**Table of volume per atom, minimum direct gap and density for crystals of space group P-3m1**

The table lists the volume per atom, minimum direct gap and density of 17 crystals of space group P-3m1, calculated with PBE in GPAW. Only the chemical formula is needed for the mean atomic mass, so it is not a result of the calculations.

```json
[
  {"crystal": "Sn2PbTe3", "volume per atom (Å³)": 33.52, "minimum direct gap (eV)": 0.269, "density (g/cm³)": 6.8, "mean atomic mass (u)": 137.9},
  {"crystal": "Pb6SeS5", "volume per atom (Å³)": 27.46, "minimum direct gap (eV)": 0.414, "density (g/cm³)": 7.5, "mean atomic mass (u)": 123.5},
  {"crystal": "Zr2As2S", "volume per atom (Å³)": 24.06, "minimum direct gap (eV)": 0.637, "density (g/cm³)": 5.0, "mean atomic mass (u)": 72.9},
  {"crystal": "MgPb2S3", "volume per atom (Å³)": 23.86, "minimum direct gap (eV)": 0.750, "density (g/cm³)": 6.2, "mean atomic mass (u)": 89.1},
  {"crystal": "NaCoO2", "volume per atom (Å³)": 9.86, "minimum direct gap (eV)": 1.002, "density (g/cm³)": 4.8, "mean atomic mass (u)": 28.5},
  {"crystal": "Cs4TaBiBr12", "volume per atom (Å³)": 42.75, "minimum direct gap (eV)": 1.117, "density (g/cm³)": 4.1, "mean atomic mass (u)": 104.5},
  {"crystal": "Mg2GeSe3", "volume per atom (Å³)": 21.68, "minimum direct gap (eV)": 1.221, "density (g/cm³)": 4.6, "mean atomic mass (u)": 59.7},
  {"crystal": "Cs2PtC2", "volume per atom (Å³)": 30.05, "minimum direct gap (eV)": 1.306, "density (g/cm³)": 5.4, "mean atomic mass (u)": 97.0},
  {"crystal": "Mg2CdSe3", "volume per atom (Å³)": 21.78, "minimum direct gap (eV)": 1.517, "density (g/cm³)": 5.1, "mean atomic mass (u)": 66.3},
  {"crystal": "SrMg2Sb2", "volume per atom (Å³)": 30.73, "minimum direct gap (eV)": 1.541, "density (g/cm³)": 4.1, "mean atomic mass (u)": 76.0},
  {"crystal": "CaMg2N2", "volume per atom (Å³)": 13.40, "minimum direct gap (eV)": 2.025, "density (g/cm³)": 2.9, "mean atomic mass (u)": 23.3},
  {"crystal": "InTl2AuCl6", "volume per atom (Å³)": 31.43, "minimum direct gap (eV)": 2.127, "density (g/cm³)": 4.9, "mean atomic mass (u)": 93.3},
  {"crystal": "RbLi2H3", "volume per atom (Å³)": 13.49, "minimum direct gap (eV)": 2.434, "density (g/cm³)": 2.1, "mean atomic mass (u)": 17.1},
  {"crystal": "MgAl2C2", "volume per atom (Å³)": 11.63, "minimum direct gap (eV)": 2.968, "density (g/cm³)": 2.9, "mean atomic mass (u)": 20.5},
  {"crystal": "LaLuSc2O6", "volume per atom (Å³)": 14.32, "minimum direct gap (eV)": 3.130, "density (g/cm³)": 5.8, "mean atomic mass (u)": 50.0},
  {"crystal": "Cs2SnF6", "volume per atom (Å³)": 20.70, "minimum direct gap (eV)": 5.478, "density (g/cm³)": 4.4, "mean atomic mass (u)": 55.4},
  {"crystal": "Ba2MgF6", "volume per atom (Å³)": 17.24, "minimum direct gap (eV)": 5.576, "density (g/cm³)": 4.4, "mean atomic mass (u)": 45.9}
]
```

In this set, RbLi2H3 has the lowest density, 2.1 g/cm³, and Pb6SeS5 the highest, 7.5 g/cm³. Crystals with a higher mean atomic mass mostly have a higher density as well. Cs4TaBiBr12 does not follow this tendency: its mean atomic mass is higher than that of LaLuSc2O6 (104.5 u compared with 50.0 u), yet its density is lower (4.1 g/cm³ compared with 5.8 g/cm³). The volume per atom is 42.75 Å³ for Cs4TaBiBr12 and 14.32 Å³ for LaLuSc2O6. This difference explains why Cs4TaBiBr12 is the less dense crystal despite its heavier atoms. SrMg2Sb2 is also an exception: its mean atomic mass is higher than that of NaCoO2 (76.0 u against 28.5 u), yet its density is lower (4.1 g/cm³ against 4.8 g/cm³). Because its volume per atom of 30.73 Å³ exceeds the 9.86 Å³ of NaCoO2, SrMg2Sb2 has the lower density, although its atoms are heavier on average. A mean density of 6.8 g/cm³ is found for the 3 crystals that contain lead, against 4.3 g/cm³ for the remaining ones. PBE usually gives volumes slightly larger than measured, and so densities slightly too low. Some of these crystals exist only on paper, and calculations of this kind do not show which of them can be made.